Point defects in crystals that contain sulfur: calculated distance to the site's neighbours and change in volume per atom

For 7 point defects in crystals that contain sulfur, the table lists the distance to the site's neighbours and change in volume per atom as computed with HSE12. I ran all calculations in the unnamed code.

| crystal | crystal structure | defect | mean distance to neighbours (Å) | change in volume (%) |
|---|---|---|---|---|
| Al4SeC2S | I-4 | Sb-doped, cell of 64 atoms | 2.58 | 0.961 |
| ZnCu2GeS4 | Pmn2_1 | Si-doped, cell of 32 atoms | 2.14 | -0.747 |
| PdS | P4_2/m | O-doped, cell of 32 atoms | 2.17 | -2.341 |
| CuAsS | Pnma | N-doped, cell of 24 atoms | 1.92 | -3.754 |
| Cu2AgPS4 | Pmn2_1 | Pb-doped, cell of 32 atoms | 2.75 | 5.213 |
| TiS | NiAs type | 6.25% Se | 2.52 | 0.987 |
| Mg2Cd3Se4S | Imm2 | As-doped, cell of 30 atoms | 2.64 | 0.329 |

- In terms of distance to the site's neighbours, Pb-doped Cu2AgPS4 (2.75 Å) and N-doped CuAsS (1.92 Å) mark the two ends of the set.
- I observe a tendency for the distance to the site's neighbours to increase along with the change in volume per atom, with some exceptions.
- An exception is found for TiS with 6.25% Se and As-doped Mg2Cd3Se4S: the change in volume per atom of TiS with 6.25% Se is larger (0.987 % against 0.329 %), yet its distance to the site's neighbours is smaller (2.52 Å against 2.64 Å).